### Calculated volume per atom, formation energy and density of crystals of space group Pmc2_1 that contain sulfur

For each of 9 crystals of space group Pmc2_1 that contain sulfur, the table shows the volume per atom, formation energy and density. These are calculated values (MACE-MPA-0, MACE).

| crystal | volume per atom (Å³) | formation energy (eV/atom) | density (g/cm³) |
|---|---|---|---|
| BaPbS2O8 | 14.881 | -2.0217 | 4.99 |
| SrPbS2O8 | 13.708 | -2.0138 | 4.92 |
| Ca2ZrHfS6 | 21.904 | -1.7448 | 4.11 |
| Ti2SeS | 16.390 | -1.2263 | 5.24 |
| Li2TaNbS6 | 20.602 | -1.0296 | 3.87 |
| TaInSeS | 23.084 | -0.7731 | 7.32 |
| TaNbCu2S6 | 20.656 | -0.7445 | 4.77 |
| NaBS2 | 21.631 | -0.6742 | 1.88 |
| TaNbAg2S6 | 23.927 | -0.6220 | 4.73 |

Of all entries, TaNbAg2S6 has the largest volume per atom (23.927 Å³) and SrPbS2O8 the smallest volume per atom (13.708 Å³). Crystals with a higher formation energy tend to have a larger volume per atom as well. Li2TaNbS6 and Ca2ZrHfS6 go against this. Li2TaNbS6 has the higher formation energy (-1.0296 eV/atom against -1.7448 eV/atom), yet its volume per atom is smaller (20.602 Å³ against 21.904 Å³). The 4 crystals that contain tantalum have a mean volume per atom of 22.067 Å³, the rest one of 17.703 Å³.